### Work function and density of states near the Fermi level of sheets that contain hafnium

This table holds the work function and density of states near the Fermi level that I calculated for 9 sheets that contain hafnium. The calculations were done with r2SCAN in GPAW. Before these calculations, I had relaxed the crystal structures with PBEsol.

| crystal | work function (eV) | DOS within 0.2 eV of the Fermi level (states/eV per atom) |
|---|---|---|
| HfSnSe4 | 6.0 | 0.14 |
| HfTeSe | 4.8 | 0.15 |
| HfNbSe4 | 5.1 | 0.37 |
| HfPbPBr | 4.1 | 0.37 |
| ZrHfBi2ICl | 4.4 | 0.42 |
| HfMoS4 | 6.3 | 0.45 |
| HfWS4 | 6.2 | 0.47 |
| HfTaTe2S2 | 4.7 | 0.48 |
| HfWSe4 | 4.9 | 0.51 |

I see no clear relation between the density of states near the Fermi level and the work function in this table.